Calculated gap between filled and empty levels and maximum atomic spin moment of point defects in crystals that contain nickel

What follows are 12 point defects in crystals that contain nickel with their gap between filled and empty levels and maximum atomic spin moment. Every value comes from our own r2SCAN+rVV10 calculations in the unnamed plane-wave code. Keep in mind that the geometries were taken from an r2SCAN relaxation done beforehand.

```
crystal     crystal structure                                             defect  gap between filled and empty levels (eV)  max. spin moment of an atom (μB)
CsRbNi2Cl6              P-6m2                   F interstitial, cell of 31 atoms                                      0.11                              1.59
MnNiO3                    R-3                       Mn vacancy, cell of 39 atoms                                      0.00                              2.44
NiSbO3                     R3  Sb-on-Ni antisite (site 1 of 2), cell of 40 atoms                                      0.00                              1.58
NiMoO4                   P2/c                          N-doped, cell of 24 atoms                                      0.00                              1.60
FeNiSb                    R3m                       Fe vacancy, cell of 23 atoms                                      0.00                              3.32
Ni2SiO4                spinel                         Se-doped, cell of 28 atoms                                      0.79                              1.70
Ta2NiO6              P4_2/mnm                                           12.5% Cr                                      0.00                              2.56
Na2NiO2                  Immm                         Au-doped, cell of 35 atoms                                      0.89                              0.41
GeNi2O4                spinel                         Pd-doped, cell of 28 atoms                                      0.86                              1.68
Sr2NiTeO6                I4/m                         Ca-doped, cell of 50 atoms                                      1.83                              1.67
SrNi4O8                  R-3m                         Pd-doped, cell of 26 atoms                                      0.00                              0.87
BaNi2As2O8                R-3                         Al-doped, cell of 52 atoms                                      0.00                              1.62
```

Knowing the maximum atomic spin moment of a crystal here does not tell you much about its gap between filled and empty levels. No crystal in the table has a maximum atomic spin moment above that of the Fe vacancy in FeNiSb (3.32 μB) or below that of Au-doped Na2NiO2 (0.41 μB).